**Calculated maximum shift of a host atom, outward shift of the neighbours and defect formation energy for silver vacancies in crystals that contain oxygen**

The table holds calculated maximum shift of a host atom, outward shift of the neighbours and defect formation energy for 7 silver vacancies in crystals that contain oxygen. All runs used PBE in the unnamed code.

| crystal | crystal structure | defect | max. shift of a host atom (Å) | mean outward shift of neighbours (Å) | defect formation energy (eV) |
|---|---|---|---|---|---|
| SrCdAg4O4 | C2 | Ag vacancy (site 1 of 2), cell of 29 atoms | 0.707 | 0.29 | 1.1 |
| Ag2O3 | Fdd2 | Ag vacancy, cell of 29 atoms | 0.341 | −0.03 | 3.7 |
| AgO | P4_2/mmc | Ag vacancy, cell of 31 atoms | 0.250 | 0.24 | 0.8 |
| LaAgO2 | P6_3/mmc | Ag vacancy, cell of 31 atoms | 0.195 | 0.20 | 1.7 |
| Ag2O | Pn-3m | Ag vacancy, cell of 23 atoms | 0.131 | −0.13 | 0.6 |
| LaHf2AgO6 | Pmn2_1 | Ag vacancy, cell of 39 atoms | 0.127 | 0.08 | 0.7 |
| NiAgO2 | R-3m | Ag vacancy, cell of 27 atoms | 0.087 | 0.09 | 0.3 |

The highest defect formation energy in the table belongs to the Ag vacancy in Ag2O3, at 3.7 eV, and the lowest to the Ag vacancy in NiAgO2, at 0.3 eV. I see a tendency for a larger maximum shift of a host atom to go with a higher defect formation energy. It is not without exceptions. Compare the Ag vacancy in SrCdAg4O4 with the Ag vacancy in Ag2O3: the Ag vacancy in SrCdAg4O4 has the larger maximum shift of a host atom (0.707 Å versus 0.341 Å), but a defect formation energy (1.1 eV) that is lower than that of the Ag vacancy in Ag2O3 (3.7 eV). The defects carry no charge, and atoms are exchanged with the pure elements in the energies given.